Crystals that contain tellurium and their calculated band gaps

Calculations with PBE0@PBE in GPAW provide the band gaps of the 8 crystals that contain tellurium compiled below. Structural relaxation preceded the calculations and was carried out with rev-vdW-DF2. The mean atomic mass follows from the formula alone and was not calculated.

```
crystal       structure  band gap (eV)  mean atomic mass (u)
Ge2TeS           Pmc2_1            1.7                 76.23
WMo3Te6Se2        P-6m2            1.4                116.27
W4Te7Se            P3m1            1.7                142.29
Ge2Sn2TeSeS2         Pm            1.3                 81.67
Ge4TeSe2S            Cm            1.6                 76.02
GeSnTeSe         Pmc2_1            1.5                 99.48
Sn4TeSeS2            Pm            1.4                 93.19
Pb3TeO6            Cmcm            2.6                 84.52
```

The smallest band gap in the table is that of Ge2Sn2TeSeS2 (1.3 eV), and the largest band gap is that of Pb3TeO6 (2.6 eV). The mean atomic mass shows no systematic dependence on the band gap among these crystals. Separating the 3 crystals that contain tin from the others gives mean band gap values of 1.4 eV and 1.8 eV, respectively.